## Results for films that contain oxygen: mean nearest-neighbour distance and band gap

For 17 films that contain oxygen, the mean nearest-neighbour distance and band gap were calculated in the unnamed plane-wave code at the PBE level and are listed in the table.

| crystal | crystal structure | film | mean nearest-neighbour distance (Å) | band gap (eV) |
|---|---|---|---|---|
| Ag2O3(010) | Fdd2 | 12.9 Å | 1.99 | 0.22 |
| ZnCdO2(110) | P4/mmm | 9.2 Å | 2.19 | 0.00 |
| ZrO2(100) | P4_2/nmc | 7.2 Å | 2.02 | 3.54 |
| SiO2(10-10) | P3_121 | 15.9 Å | 1.60 | 2.48 |
| NaCuO2(010) | C2/m | 6.9 Å | 1.86 | 0.44 |
| NbAlO4(100) | C2/m | 11.7 Å | 1.87 | 3.32 |
| Ti2O(10-10) | CdI2 type | 12.9 Å | 2.09 | 0.00 |
| IrO2(110) | rutile | 12.8 Å | 1.97 | 0.00 |
| HfO2(001) | P2_1/c | 5.3 Å | 1.99 | 4.29 |
| Si2SeO3(100) | – | 8 Å, Se at the surface | 1.88 | 0.00 |
| Sr2CuO3(001) | Immm | 19.0 Å | 2.15 | 0.00 |
| In2MoO6(001) | P4_2/mnm | 19.3 Å | 1.98 | 1.07 |
| Sr2HfSnO6(100) | I4/m | 5.8 Å | 2.10 | 2.83 |
| MoPbO4(001) | I4_1/a | 15.4 Å | 1.92 | 2.77 |
| GeO2(001) | C2/m | 6.4 Å | 1.83 | 1.78 |
| InCuO2(11-20) | R-3m | 10.1 Å | 1.92 | 0.21 |
| ZrSO(100) | P4/nmm | 9.0 Å | 2.30 | 1.60 |

We see no clear link between the band gap and the mean nearest-neighbour distance among these crystals.